Maximum gap near the Fermi level and maximum atomic spin moment for a set of point defects in crystals that contain sulfur

For 8 point defects in crystals that contain sulfur I computed maximum gap near the Fermi level and maximum atomic spin moment at the r2SCAN level in the unnamed code. The table gives the values.

```
crystal     crystal structure                                               defect  max. gap near the Fermi level (eV)  max. spin moment of an atom (μB)
SrAlGaS4               P4/nbm                           Hg-doped, cell of 28 atoms                                 2.6                              0.14
Mg6Se5S                  C2/m                           Sb-doped, cell of 48 atoms                                 1.2                              0.35
Li3PS4                  I-42m                    P-on-S antisite, cell of 32 atoms                                 1.6                              0.28
Hg3S2Cl2                I2_13                                             12.5% Se                                 0.9                              0.54
Mg2Zn3S5                  R3m           Zn vacancy (site 2 of 3), cell of 29 atoms                                 2.5                              0.32
FePS                   P2_1/c                                             12.5% Si                                 0.3                              1.13
ZnS                  wurtzite                                             12.5% Cr                                 0.9                              3.44
CrAl3Cd2S8               R-3m  S vacancy (next to 3 Al and 1 Cd), cell of 27 atoms                                 0.8                              2.79
```

The maximum atomic spin moment and the maximum gap near the Fermi level tend to move in opposite directions: a larger maximum atomic spin moment usually comes with a smaller maximum gap near the Fermi level. An exception is ZnS with 12.5% Cr: its maximum atomic spin moment (3.44 μB) is larger than that of FePS with 12.5% Si (1.13 μB), yet its maximum gap near the Fermi level (0.9 eV) is larger than that of FePS with 12.5% Si (0.3 eV). I find the largest maximum gap near the Fermi level for Hg-doped SrAlGaS4 (2.6 eV) and the smallest for FePS with 12.5% Si (0.3 eV).